Computed maximum shift of a host atom and outward shift of the neighbours for point defects in crystals that contain aluminium

The table below lists the maximum shift of a host atom and outward shift of the neighbours of 13 point defects in crystals that contain aluminium, as calculated with EAM in LAMMPS 22 Jul 2025.

| crystal | crystal structure | defect | max. shift of a host atom (Å) | mean outward shift of neighbours (Å) |
|---|---|---|---|---|
| Al2Cu | antifluorite | Al-on-Cu antisite, cell of 24 atoms | 0.101 | 0.10 |
| Al5Co2Ni3 | Cmmm | Al-on-Ni antisite (site 1 of 2), cell of 40 atoms | 0.103 | 0.10 |
| AlNiCuAg | F-43m | Ag-on-Cu antisite, cell of 32 atoms | 0.066 | 0.06 |
| AlCuAg | P3m1 | Ag-on-Cu antisite, cell of 27 atoms | 0.038 | 0.03 |
| AlCu | R-3m | Al-on-Cu antisite, cell of 36 atoms | 0.051 | 0.02 |
| Al5Ni3 | C2/m | Ni vacancy (site 1 of 2), cell of 31 atoms | 0.069 | 0.00 |
| TaAl3 | I4/mmm | Ta-on-Al antisite (site 2 of 2), cell of 36 atoms | 0.146 | 0.00 |
| TiAl2 | I4_1/amd | Al vacancy (next to 8 Al and 4 Ti), cell of 23 atoms | 0.054 | -0.02 |
| TiAlCu | P3m1 | Cu-on-Ti antisite, cell of 27 atoms | 0.055 | -0.03 |
| AlAg3 | Cu3Au type | Al vacancy, cell of 31 atoms | 0.040 | -0.04 |
| Al5Ni | Cmmm | Al vacancy (site 1 of 3), cell of 35 atoms | 0.181 | -0.05 |
| Al3Ag | Cmmm | Al vacancy (next to 2 Ag and 10 Al), cell of 31 atoms | 0.077 | -0.06 |
| ZrAl3 | I4/mmm | Al vacancy (site 2 of 2), cell of 35 atoms | 0.615 | -0.09 |

The maximum shift of a host atom ranges from 0.038 Å for the Ag-on-Cu antisite in AlCuAg to 0.615 Å for the Al vacancy in ZrAl3. No clear relation between maximum shift of a host atom and outward shift of the neighbours is apparent in this table.